Electron affinity, minimum direct gap and ionisation energy for a set of films with (110) faces that contain arsenic

The electron affinity, minimum direct gap and ionisation energy of 12 films with (110) faces that contain arsenic were computed with VASP, using HSE06, and are shown in the following table. Before these calculations, all structures were relaxed with PBEsol.

```
crystal            crystal structure                     film  electron affinity (eV)  minimum direct gap (eV)  ionisation energy (eV)
B7As5N2(110)                       –   12 Å, N at the surface                    4.48                      0.6                   5.068
TiRhAs(110)                        –   8 Å, As at the surface                    3.77                      0.6                   4.382
Be5Sn5Sb6As4(110)                  –  11 Å, As at the surface                    4.53                      0.8                   5.006
ZnSnAs2(110)                   I-42d                    6.2 Å                    4.79                      1.0                   5.254
In3SbAs2(110)                      –  13 Å, Sb at the surface                    3.88                      1.0                   4.855
MgGeAs2(110)                   I-42d                    6.3 Å                    4.55                      1.0                   5.546
Na2Mg2SbAs(110)                 Pmma                    6.7 Å                    3.43                      1.2                   4.605
GaAs(110)                zinc blende                    6.0 Å                    4.59                      1.5                   5.388
Al2SbAs(110)                       –   8 Å, Sb at the surface                    4.04                      1.6                   5.193
CdSnAs2(110)                   I-42d                    4.3 Å                    3.97                      1.8                   5.647
BAs(110)                           –  12 Å, As at the surface                    4.66                      2.0                   5.534
AlAs(110)                zinc blende                    8.0 Å                    4.04                      2.3                   5.856
```

In most cases, the crystals with a larger minimum direct gap are also those with a higher ionisation energy. One exception is Al2SbAs(110). Its minimum direct gap is larger than that of MgGeAs2(110) (1.6 eV against 1.0 eV), and still its ionisation energy, at 5.193 eV, is lower than that of MgGeAs2(110), at 5.546 eV.